Crystals of three elements: minimum direct gap and effective electron mass

Using GPAW and PW91, the minimum direct gap and effective electron mass were calculated for 13 crystals of three elements, as listed in the table below. All calculations start from structures that had already been relaxed with PBE. Keep in mind that the mean atomic mass comes straight from the formula, not from the calculations.

```json
[
  {"crystal": "Pb2TeS (C2/m)", "mean atomic mass (u)": 144, "minimum direct gap (eV)": 1.248, "electron mass (mₑ)": 0.39},
  {"crystal": "WSBr (F-43m)", "mean atomic mass (u)": 99, "minimum direct gap (eV)": 0.947, "electron mass (mₑ)": 0.72},
  {"crystal": "Cd2TeS (Cm)", "mean atomic mass (u)": 96, "minimum direct gap (eV)": 0.412, "electron mass (mₑ)": 0.07},
  {"crystal": "Rb2PtC2 (P-3m1)", "mean atomic mass (u)": 78, "minimum direct gap (eV)": 1.110, "electron mass (mₑ)": 0.30},
  {"crystal": "K2PtC2 (P-3m1)", "mean atomic mass (u)": 59, "minimum direct gap (eV)": 0.981, "electron mass (mₑ)": 0.27},
  {"crystal": "ZnSnO3 (R3c)", "mean atomic mass (u)": 46, "minimum direct gap (eV)": 1.082, "electron mass (mₑ)": 0.18},
  {"crystal": "Sc5InN6 (P2/m)", "mean atomic mass (u)": 35, "minimum direct gap (eV)": 0.577, "electron mass (mₑ)": 0.29},
  {"crystal": "GaAlN2 (Cm)", "mean atomic mass (u)": 31, "minimum direct gap (eV)": 2.845, "electron mass (mₑ)": 0.24},
  {"crystal": "Si5SnC6 (P3m1)", "mean atomic mass (u)": 28, "minimum direct gap (eV)": 2.453, "electron mass (mₑ)": 0.45},
  {"crystal": "SiGeO4 (C222_1)", "mean atomic mass (u)": 27, "minimum direct gap (eV)": 4.270, "electron mass (mₑ)": 0.64},
  {"crystal": "TiSiO4 (C2)", "mean atomic mass (u)": 23, "minimum direct gap (eV)": 3.552, "electron mass (mₑ)": 2.25},
  {"crystal": "Li2ZnO2 (P2_1/c)", "mean atomic mass (u)": 22, "minimum direct gap (eV)": 2.344, "electron mass (mₑ)": 0.49},
  {"crystal": "Si2CO6 (C222)", "mean atomic mass (u)": 18, "minimum direct gap (eV)": 6.140, "electron mass (mₑ)": 0.55}
]
```

A larger minimum direct gap tends to come with a lower mean atomic mass in this table. Pb2TeS does not fit this tendency. Its minimum direct gap is larger than that of Sc5InN6 (1.248 eV against 0.577 eV), yet its mean atomic mass is higher (144 u against 35 u).